This table covers 11 indium-doped crystals. Listed are change in volume per atom, substitution energy and distance to the site's neighbours, calculated at the SevenNet-l3i5+D3(BJ) level with SevenNet.

| crystal | crystal structure | defect | change in volume (%) | substitution energy (eV) | mean distance to neighbours (Å) |
|---|---|---|---|---|---|
| SnSe2 | CdI2 type | In-doped, cell of 27 atoms | -0.9 | 0.09 | 2.7582 |
| MgZn3O4 | I-42m | In-doped, cell of 32 atoms | 2.1 | 0.59 | 2.0934 |
| GaAs | zinc blende | In-doped, cell of 54 atoms | 0.9 | 0.38 | 2.6015 |
| CdCu2SiSe4 | I-4 | In-doped, cell of 32 atoms | 0.2 | 0.18 | 2.6291 |
| HfSiO4 | I4_1/amd | In-doped, cell of 36 atoms | 1.1 | 8.26 | 2.2690 |
| Ba2ZrSnO6 | P4/mmm | In-doped, cell of 40 atoms | 1.0 | 1.72 | 2.1625 |
| Si3Ge3N8 | Pm | In-doped, cell of 28 atoms | 5.8 | 5.26 | 2.0473 |
| ZrHfO4 | P-4m2 | In-doped, cell of 24 atoms | 0.8 | 7.63 | 2.1636 |
| HfTiS4 | P3m1 | In-doped, cell of 24 atoms | 2.7 | 2.98 | 2.5942 |
| MgZnO2 | Cm | In-doped, cell of 36 atoms | 1.7 | 0.58 | 2.0926 |
| Si2GeSnO8 | Cmmm | In-doped, cell of 48 atoms | 2.5 | 1.78 | 2.0891 |

- In most pairs of crystals, the one with the larger change in volume per atom has the smaller distance to the site's neighbours.
- An exception: In-doped HfTiS4 has a change in volume per atom of 2.7 % against 1.0 % for In-doped Ba2ZrSnO6, so the larger value, but a distance to the site's neighbours of 2.5942 Å against 2.1625 Å, which is larger.
- In-doped Si3Ge3N8 has the largest change in volume per atom, 5.8 %, and In-doped SnSe2 the smallest, -0.9 %.

All defects are neutral, and the energies refer to exchange of atoms with the pure elements.